We ran PBE calculations in VASP for 8 crystals of space group I-42d. The table shows the resulting band gaps. The mean atomic mass was not computed. It is taken from each formula.

```
crystal	mean atomic mass (u)	band gap (eV)
MgAs2C	46.54	0.03
GaN	41.87	1.32
PbTe2	154.13	0.00
GeSe2	76.86	1.63
Bi2Te	181.85	0.00
CdSiP2	50.61	1.42
GaCuSe2	72.80	0.00
BeS2	24.38	0.00
```

We see no clear link between the mean atomic mass and the band gap here.